For this exercise we took 15 point defects in crystals that contain tantalum and calculated their defect formation energy and maximum shift of a host atom with SevenNet-l3i5, using SevenNet 0.13.0. The results are in the table.

| crystal | crystal structure | defect | defect formation energy (eV) | max. shift of a host atom (Å) |
|---|---|---|---|---|
| TaNbP2O10 | P4mm | Ta-on-P antisite, cell of 28 atoms | −0.6 | 0.354 |
| TaMo3 | R-3m | Ta-on-Mo antisite, cell of 32 atoms | −0.4 | 0.031 |
| TaNbC2 | R-3m | C vacancy, cell of 27 atoms | 0.3 | 0.108 |
| TiTaSi4 | F222 | Ta-on-Ti antisite, cell of 36 atoms | 0.3 | 0.028 |
| TaNbGa6 | C2/m | Ga vacancy (next to 8 Ga, 2 Nb and 2 Ta), cell of 23 atoms | 1.2 | 0.153 |
| LiTaO3 | R-3 | O interstitial, cell of 41 atoms | 1.6 | 0.824 |
| TaRuSb | half-Heusler | Sb vacancy, cell of 23 atoms | 2.5 | 0.059 |
| TaNbW2 | Pmmm | Nb vacancy, cell of 31 atoms | 2.5 | 0.126 |
| Ta4GaSe8 | F-43m | Se vacancy (4-fold site), cell of 25 atoms | 2.6 | 0.894 |
| TaCu3Se4 | P-43m | Ta vacancy, cell of 31 atoms | 4.8 | 0.149 |
| TaNbO5 | Pm | O vacancy (site 5 of 5), cell of 27 atoms | 5.0 | 0.315 |
| Ta2O5 | Pbam | O vacancy (site 1 of 3), cell of 27 atoms | 6.0 | 0.286 |
| Ta3NbO10 | Amm2 | O vacancy (site 5 of 6), cell of 27 atoms | 6.2 | 0.488 |
| Hf2TaNbC4 | C2/m | Hf vacancy (site 3 of 3), cell of 31 atoms | 6.3 | 0.083 |
| LaTaO4 | C2/c | O vacancy (4-fold site), cell of 23 atoms | 6.5 | 0.111 |

We looked for a trend between the maximum shift of a host atom and the defect formation energy and did not find one in this table. Of all the crystals, the Se vacancy in Ta4GaSe8 had the largest maximum shift of a host atom (0.894 Å), while the Ta-on-Ti antisite in TiTaSi4 had the smallest (0.028 Å).

The defects we considered were neutral. Their energies referred to atoms exchanged with the pure elements.